Results for crystals that contain sulfur: minimum optical phonon frequency, density, volume per atom and maximum zone-centre phonon frequency without LO shift

This table holds the minimum optical phonon frequency, density, volume per atom and maximum zone-centre phonon frequency without LO shift of 8 crystals that contain sulfur. All values were computed in GPAW at the PBE+D3(BJ) level.

\begin{tabular}{lrrrrr}
\hline
crystal & structure & min. optical phonon at Γ (cm⁻¹) & density (g/cm³) & volume per atom (Å³) & max. phonon at Γ, no LO shift (cm⁻¹) \\
\hline
SbAsTe2S & R3m & 48.19 & 6.1 & 26.33 & 213.2 \\
PtSn2S6 & P-3m1 & 29.13 & 5.5 & 20.79 & 357.8 \\
GaS & P-6m2 & 24.13 & 3.9 & 21.70 & 368.5 \\
GeSeS & P-3m1 & 28.99 & 4.9 & 20.78 & 379.6 \\
WMoTe2S2 & P3m1 & 32.21 & 8.2 & 20.24 & 415.1 \\
WS2 & R3m & 296.28 & 7.9 & 17.35 & 432.8 \\
LiBiSCl2 & Cmcm & 39.51 & 5.0 & 21.37 & 473.4 \\
Al2SeS & P-3m1 & 24.00 & 3.0 & 22.94 & 478.7 \\
\hline
\end{tabular}

Crystals with a higher minimum optical phonon frequency mostly have a higher density as well, though not in every case. One case against the tendency: SbAsTe2S has a minimum optical phonon frequency of 48.19 cm⁻¹ and WMoTe2S2 one of 32.21 cm⁻¹, but the density of SbAsTe2S (6.1 g/cm³) is lower than that of WMoTe2S2 (8.2 g/cm³). Of the crystals in the table, WMoTe2S2 has the highest density, 8.2 g/cm³, and Al2SeS the lowest, 3.0 g/cm³.